The formation energy, mean nearest-neighbour distance and density of crystals of two elements

For 11 crystals of two elements, we calculated the formation energy, mean nearest-neighbour distance and density with PET-OMat-S, using UPET 0.3.1. The results are collected in the table below.

\begin{tabular}{lrrr}
\hline
crystal & formation energy (eV/atom) & mean nearest-neighbour distance (Å) & density (g/cm³) \\
\hline
TiAl5 (R32) & -0.19 & 2.7661 & 3.1 \\
Zn3In2 (R-3m) & 0.07 & 2.7334 & 6.6 \\
AlNi (Amm2) & -0.47 & 2.4650 & 5.8 \\
Si5Ge7 (Cm) & 0.02 & 2.4029 & 4.0 \\
Cu5Sn (R32) & 0.02 & 2.6316 & 8.9 \\
FeNi3 (Pmmm) & -0.05 & 2.4855 & 8.8 \\
CoNi (P4/mmm) & 0.00 & 2.4579 & 9.0 \\
ZrAs2 (Pnma) & -0.83 & 2.7441 & 6.9 \\
CoSi2 (I4/mmm) & -0.11 & 2.3646 & 5.3 \\
PtTe (R-3m) & -0.36 & 2.6281 & 11.2 \\
RhIr (Pmmm) & -0.01 & 2.7156 & 17.2 \\
\hline
\end{tabular}

The density ranges from 3.1 g/cm³ for TiAl5 to 17.2 g/cm³ for RhIr. Comparing the density with the mean nearest-neighbour distance, no clear trend emerges across these crystals.